Films that contain bismuth: calculated density of states near the Fermi level and surface energy

This table contains 8 films that contain bismuth. Their density of states near the Fermi level and surface energy were computed in FLEUR with PBE.

```
crystal        crystal structure    film  DOS within 0.2 eV of the Fermi level (states/eV per atom)  surface energy (J/m²)
LuBi(001)              rock salt  12.5 Å                                                       0.14                    0.5
YBi(001)               rock salt  15.8 Å                                                       0.14                    0.5
PdBi(11-20)            NiAs type  13.0 Å                                                       0.57                    0.7
PdBi2(100)                I4/mmm   8.4 Å                                                       0.51                    0.5
AlNiPdBi(100)             Pmn2_1   8.3 Å                                                       0.51                    0.9
AuBi2(111)              fluorite   8.2 Å                                                       0.45                    0.4
NaBi(110)                 P4/mmm   7.3 Å                                                       0.92                    0.4
PbBi(110)                 P4/mmm   5.0 Å                                                       0.49                    0.2
```

For AlNiPdBi(100) a surface energy of 0.9 J/m² was obtained, the highest in the set, and for PbBi(110) one of 0.2 J/m², the lowest. The values show no evident connection between the density of states near the Fermi level and the surface energy. The mean surface energy is 0.7 J/m² for the 3 crystals that contain palladium and 0.4 J/m² for all others.